Computed density and volume per atom for crystals of two elements

Using UPET with PET-OMAD-S, I obtained the density and volume per atom of 10 crystals of two elements, listed in the table below.

| crystal | structure | density (g/cm³) | volume per atom (Å³) |
|---|---|---|---|
| TiW | Cmmm | 12.316 | 15.6 |
| AuSb2 | fluorite | 9.422 | 25.9 |
| NiCu3 | Cu3Au type | 9.390 | 11.0 |
| Ba3Pb2 | P4_32_12 | 6.900 | 39.8 |
| GaIn | Aem2 | 6.501 | 23.6 |
| PdS2 | Pa-3 | 5.630 | 16.8 |
| Li3Bi | Fm-3m | 5.189 | 18.4 |
| GaP | NiAs type | 4.996 | 16.7 |
| Sr3La4 | Cm | 4.813 | 40.3 |
| Li13Al5 | P-3m1 | 1.267 | 16.4 |

In this table I see no clear relation between the density and the volume per atom. The density of a crystal is its mean atomic mass divided by its volume per atom. For masses in u and volumes in Å³, the factor 1.6605 converts the quotient to g/cm³. The lowest density in this set is that of Li13Al5 (1.267 g/cm³), and the highest is that of TiW (12.316 g/cm³). The density of AuSb2 (9.422 g/cm³) is close to that of NiCu3 (9.390 g/cm³), whereas the volume per atom is 25.9 Å³ for AuSb2 and 11.0 Å³ for NiCu3.